This table covers 6 crystals that contain manganese. Its columns hold the degree of spin polarisation near the Fermi level, Fermi velocity and maximum atomic spin moment, which we obtain from WC calculations in FLEUR MaX-R8.1. The calculations start from crystal structures that PBEsol has already relaxed. The formula fixes the mean atomic mass, so no calculation enters it.

```
crystal             degree of spin polarisation (%)  mean atomic mass (u)  mean Fermi velocity (×10⁵ m/s)  max. spin moment of an atom (μB)
MnFe2Si (Heusler)                                98                 48.68                           1.301                               2.4
MnFe (Cmme)                                      43                 55.39                           2.446                               2.1
VMnAs2 (P-3m1)                                   18                 63.93                           2.650                               2.4
VMnSb2 (P-3m1)                                   28                 87.35                           2.213                               2.8
MnPd3 (Cu3Au type)                                5                 93.55                           3.305                               3.7
MnBi (NiAs type)                                  4                131.96                           5.255                               3.4
```

Crystals with a larger maximum atomic spin moment mostly have a higher mean atomic mass as well. Compare MnFe2Si and MnFe. The maximum atomic spin moment of MnFe2Si is larger, 2.4 μB against 2.1 μB, but its mean atomic mass is lower: 48.68 u against 55.39 u. MnPd3 has the largest maximum atomic spin moment in the table, 3.7 μB, and MnFe has the smallest maximum atomic spin moment, 2.1 μB.